**Calculated minimum direct gap, mean nearest-neighbour distance and energy above the bulk for sheets that contain molybdenum**

The table lists the minimum direct gap, mean nearest-neighbour distance and energy above the bulk of 6 sheets that contain molybdenum, calculated with optB88-vdW in CP2K.

\begin{tabular}{lrrr}
\hline
crystal & minimum direct gap (eV) & mean nearest-neighbour distance (Å) & energy above the bulk (J/m²) \\
\hline
WMoSe4 & 1.349 & 2.5595 & 0.42 \\
WMoBr4O4 & 0.791 & 2.0629 & 0.17 \\
MoTe2 & 0.924 & 2.7745 & 0.37 \\
MoO3 & 2.646 & 1.7750 & 0.49 \\
Mo2SeS3 & 1.537 & 2.4514 & 0.42 \\
MoS2 & 1.627 & 2.4324 & 0.46 \\
\hline
\end{tabular}

Where the energy above the bulk is higher, the minimum direct gap is usually larger too. The minimum direct gap ranges from 0.791 eV for WMoBr4O4 to 2.646 eV for MoO3.